Using PBE within CP2K, we calculated the maximum shift of a host atom and defect formation energy of 11 point defects in crystals that contain arsenic. The results are collected in the table.

| crystal | crystal structure | defect | max. shift of a host atom (Å) | defect formation energy (eV) |
|---|---|---|---|---|
| Sn4As3 | R-3m | Sn vacancy (3-fold site), cell of 27 atoms | 0.358 | 0.983 |
| ZnGeAs2 | I-42d | O interstitial, cell of 33 atoms | 0.500 | −0.884 |
| RuOsAs4 | P2/m | As vacancy (next to 1 As, 1 Os and 2 Ru), cell of 23 atoms | 0.279 | 3.395 |
| CaHfAs2 | R-3m | Hf vacancy, −0.5% biaxial strain in the (0001) plane, cell of 27 atoms | 0.057 | 5.431 |
| SrPtAs | P6_3/mmc | Pt vacancy, cell of 23 atoms | 0.052 | 1.048 |
| FeSiAs | half-Heusler | Si vacancy, cell of 23 atoms | 0.071 | 0.882 |
| In3AsP2 | P3m1 | P-on-As antisite, cell of 24 atoms | 0.077 | −0.084 |
| In3As2P | Imm2 | In vacancy (next to 3 As and 1 P), cell of 29 atoms | 0.391 | 3.572 |
| SbAsTe2S | – | Sb vacancy, sheet, cell of 34 atoms | 0.413 | 1.266 |
| CoNiSi2As2 | R3m | Si vacancy (next to 6 As, 3 Co and 1 Ni), cell of 23 atoms | 0.138 | 0.114 |
| Al2Ga3SbAs4 | R3m | Sb-on-As antisite (site 4 of 4), cell of 30 atoms | 0.168 | 0.706 |

Of all entries, the O interstitial in ZnGeAs2 shows the largest maximum shift of a host atom, 0.500 Å, whereas the maximum shift of a host atom of the Pt vacancy in SrPtAs, 0.052 Å, is the smallest. No consistent trend connects the maximum shift of a host atom with the defect formation energy in the present data. The energies listed correspond to neutral defects, with the pure elements serving as the reservoir for exchanged atoms.